## Net spin moments per atom of crystals of two elements

VASP calculations with MS2 gave the net spin moments per atom of the 10 crystals of two elements in the table. Geometries come from an earlier relaxation with PBE. Mean atomic masses come from the chemical formulas, not from the calculations.

<table>
<tr><th>crystal</th><th>mean atomic mass (u)</th><th>net moment per atom (μB)</th></tr>
<tr><td>VO2 (P4_2/mnm)</td><td>27.65</td><td>0.333</td></tr>
<tr><td>VO2 (I4/mmm)</td><td>27.65</td><td>0.333</td></tr>
<tr><td>Mn5Si3 (P6_3/mcm)</td><td>44.87</td><td>1.646</td></tr>
<tr><td>VO2 (I4_1/amd)</td><td>27.65</td><td>0.333</td></tr>
<tr><td>FeNi (P4/mmm)</td><td>57.27</td><td>1.704</td></tr>
<tr><td>Mn5Sn3 (P6_3/mcm)</td><td>78.85</td><td>2.002</td></tr>
<tr><td>FePd2 (P-3m1)</td><td>89.56</td><td>1.251</td></tr>
<tr><td>MnFe2 (Cmmm)</td><td>55.54</td><td>1.704</td></tr>
<tr><td>FeNi (P4mm)</td><td>57.27</td><td>1.699</td></tr>
<tr><td>MnO (R-3m)</td><td>35.47</td><td>0.000</td></tr>
</table>

The net spin moment per atom ranges from 0.000 μB for MnO to 2.002 μB for Mn5Sn3. On the whole, the mean atomic mass is higher for crystals whose net spin moment per atom is larger.

An exception: MnFe2 has a larger net spin moment per atom than FePd2 (1.704 μB against 1.251 μB), yet its mean atomic mass is lower (55.54 u against 89.56 u). VO2 (P4_2/mnm) is another exception: its net spin moment per atom is larger than that of MnO (0.333 μB against 0.000 μB), yet its mean atomic mass, 27.65 u, is lower than the 35.47 u of MnO.